For 10 point defects in crystals that contain indium, the defect formation energy and maximum shift of a host atom given here were computed at the PET-OMAD-S level using UPET 0.3.1.

\begin{tabular}{lrrrr}
\hline
crystal & crystal structure & defect & defect formation energy (eV) & max. shift of a host atom (Å) \\
\hline
GaInSb2 & P-4m2 & Ga-on-In antisite, cell of 32 atoms & -0.1 & 0.128 \\
Zr3HfIn6Au6 & I-42m & Zr interstitial, cell of 33 atoms & 1.0 & 0.736 \\
GaIn2Sb3 & P3m1 & Ga vacancy, +2\% biaxial strain in the (0001) plane, cell of 23 atoms & 2.1 & 0.906 \\
Ga3InSb4 & P-43m & Li interstitial, cell of 33 atoms & -0.6 & 0.077 \\
AlGaInP3 & P3m1 & Ga-on-Al antisite, cell of 24 atoms & 0.4 & 0.004 \\
LaInPt4 & I-4m2 & In vacancy, +1\% biaxial strain in the (001) plane, cell of 23 atoms & 0.9 & 0.246 \\
In4P3N & P-43m & P vacancy, cell of 31 atoms & 1.7 & 0.275 \\
In7Bi & P-6m2 & In vacancy (site 1 of 3), cell of 23 atoms & 0.3 & 0.096 \\
TaNbIn2N4 & P-6m2 & C interstitial, cell of 33 atoms & 4.1 & 0.763 \\
InPd5P & P4/mmm & Pd-on-P antisite, cell of 28 atoms & 4.0 & 0.131 \\
\hline
\end{tabular}

Among the crystals listed, the Ga vacancy in GaIn2Sb3 has the largest maximum shift of a host atom, at 0.906 Å, while the Ga-on-Al antisite in AlGaInP3 has the smallest, at 0.004 Å. Taken as a whole, the entries with a higher defect formation energy also show a larger maximum shift of a host atom in most cases. The trend does not hold for the Pd-on-P antisite in InPd5P and the Zr interstitial in Zr3HfIn6Au6. Although the defect formation energy of the Pd-on-P antisite in InPd5P is higher (4.0 eV compared with 1.0 eV), its maximum shift of a host atom of 0.131 Å is smaller than the 0.736 Å of the Zr interstitial in Zr3HfIn6Au6. For the 3 entries that contain phosphorus, the maximum shift of a host atom averages 0.137 Å. The corresponding mean for the other entries is 0.422 Å. All defects considered here are neutral. Their energies are given for atoms exchanged with the pure elements.